## Carbon-doped crystals and their calculated substitution energy and maximum gap near the Fermi level

For 15 carbon-doped crystals, the following table gives the substitution energy and maximum gap near the Fermi level as calculated with r2SCAN in VASP.

```
crystal     crystal structure                     defect  substitution energy (eV)  max. gap near the Fermi level (eV)
ScAlGa4N6                  Cm  C-doped, cell of 36 atoms                      4.33                                 1.3
Ga3AlAs4                 P3m1  C-doped, cell of 32 atoms                      2.91                                 0.8
Al2GaIn3N6                 Cm  C-doped, cell of 24 atoms                      3.75                                 0.8
YScInN3                    Cm  C-doped, cell of 24 atoms                      3.79                                 0.9
Hg2SiGeP4                 I-4  C-doped, cell of 40 atoms                      2.63                                 1.0
Cu2ZnSnS4                 I-4  C-doped, cell of 32 atoms                      4.26                                 0.4
Sc3Al2N5                 R-3m  C-doped, cell of 40 atoms                      4.31                                 0.7
YN                   P6_3/mmc  C-doped, cell of 48 atoms                      4.21                                 0.5
InAlN2                    R3m  C-doped, cell of 28 atoms                      3.84                                 0.8
Al4GaInN6                  Cm  C-doped, cell of 48 atoms                      4.73                                 1.9
YSc2In2N5                Imm2  C-doped, cell of 30 atoms                      3.75                                 0.5
Si5GeN8                    Cc  C-doped, cell of 28 atoms                      3.64                                 2.8
YSc2AlN4                   Cm  C-doped, cell of 32 atoms                      4.28                                 0.6
Si3Sn3N8                  P-6  C-doped, cell of 28 atoms                      3.36                                 1.5
Al2GaN3                  C222  C-doped, cell of 24 atoms                      4.38                                 3.0
```

C-doped Al4GaInN6 has the highest substitution energy in the table, 4.73 eV, and C-doped Hg2SiGeP4 has the lowest, 2.63 eV. Across the table, the substitution energy gives no clear indication of the maximum gap near the Fermi level. A close match in substitution energy, 4.33 eV for C-doped ScAlGa4N6 and 4.38 eV for C-doped Al2GaN3, comes here with a clear gap in maximum gap near the Fermi level, 1.3 eV against 3.0 eV.